Logged here are 10 crystals that contain antimony with their mean nearest-neighbour distance, density, formation energy and density of states near the Fermi level, computed at the PBEsol level using CP2K 2026.2.

```
crystal	structure	mean nearest-neighbour distance (Å)	density (g/cm³)	formation energy (eV/atom)	DOS within 0.2 eV of the Fermi level (states/eV per atom)
AlB3Sb2N2	Pmm2	1.86	5.0	0.240	0.2
ScAlSb2	P4/mmm	2.88	5.3	-0.396	0.4
HgSbS2	R-3m	2.82	7.0	-0.143	0.5
Al2SbAs	P4/mmm	2.78	4.9	-0.024	0.5
InSb	R-3m	3.05	6.9	0.000	0.6
Sb4Te3S3	Immm	2.88	5.9	0.046	0.6
PbSb	P4/mmm	3.16	8.5	0.102	0.6
WSb2	I4/mcm	2.88	11.1	0.401	0.7
NaSbP2	Fd-3m	3.06	1.8	0.926	0.9
RbSbP2	Fd-3m	3.07	2.3	0.607	0.9
```

InSb and NaSbP2 have almost the same mean nearest-neighbour distance (3.05 Å and 3.06 Å), yet their values of density of states near the Fermi level differ clearly: 0.6 states/eV per atom against 0.9 states/eV per atom. Mean nearest-neighbour distance and density of states near the Fermi level broadly go together here: a larger mean nearest-neighbour distance usually comes with a higher density of states near the Fermi level. InSb goes against this: its mean nearest-neighbour distance is larger than that of WSb2 (3.05 Å against 2.88 Å), yet its density of states near the Fermi level is lower (0.6 states/eV per atom against 0.7 states/eV per atom).